## Mean nearest-neighbour distance and minimum direct gap of crystals of space group R3m

The table lists the mean nearest-neighbour distance and minimum direct gap of 11 crystals of space group R3m, calculated with HSE06 in VASP. The column of mean atomic mass is taken from the formula of each crystal.

```
crystal,mean nearest-neighbour distance (Å),minimum direct gap (eV),mean atomic mass (u)
AgBiS2,2.58,2.63,95
MgSc2O4,2.02,5.05,25
KNbO3,2.05,4.89,36
Zn2Cd2SeS3,2.45,2.20,66
ZnHg2PbSe4,2.64,0.88,124
Mg2Zn2SeS3,2.41,2.91,44
GaCdSbSe,2.57,0.89,96
ZnHgS2,2.40,1.42,83
InGaZnO4,1.99,3.01,45
AlCdAsSe,2.48,1.95,73
CuSiBiS,2.32,1.14,83
```

At 2.64 Å, the mean nearest-neighbour distance of ZnHg2PbSe4 is the largest in the table. That of InGaZnO4, at 1.99 Å, is the smallest. In most cases, a crystal with a larger mean nearest-neighbour distance also has a higher mean atomic mass. Zn2Cd2SeS3 has a larger mean nearest-neighbour distance than CuSiBiS (2.45 Å against 2.32 Å). Its mean atomic mass, at 66 u, is nevertheless lower than the 83 u of CuSiBiS.